Computed bulk modulus and mean nearest-neighbour distance for crystals that contain indium

For 10 crystals that contain indium, we calculated the bulk modulus and mean nearest-neighbour distance. The calculations used PBEsol and were carried out in GPAW 26.7.0.

```
crystal	bulk modulus (GPa)	mean nearest-neighbour distance (Å)
InTe (CsCl type)	46.7	3.2670
AlIn3 (Cu3Au type)	47.6	3.2073
InCdBiTe (R3m)	38.5	2.8493
AlIn2Sb3 (I-4m2)	47.4	2.7416
GaInS2 (P4/mmm)	75.2	2.6904
InNiSb (half-Heusler)	97.5	2.6746
AlInCu (Fmmm)	91.7	2.6363
In3As2P (C222_1)	59.7	2.5770
In2CdSiAs4 (I-42m)	61.8	2.4687
AlInO3 (R3c)	185.7	1.9384
```

The mean nearest-neighbour distance spans a range from 1.9384 Å for AlInO3 to 3.2670 Å for InTe. As a rule, the bulk modulus is lower where the mean nearest-neighbour distance is larger. The tendency does not hold for InNiSb and In2CdSiAs4. Of the two, InNiSb has the larger mean nearest-neighbour distance, at 2.6746 Å compared with 2.4687 Å. But its bulk modulus of 97.5 GPa is higher than the 61.8 GPa of In2CdSiAs4. The tendency also breaks down for GaInS2 and In3As2P. With 2.6904 Å, GaInS2 has a larger mean nearest-neighbour distance than In3As2P, which has 2.5770 Å. Even so, the bulk modulus of GaInS2 is higher, at 75.2 GPa versus 59.7 GPa.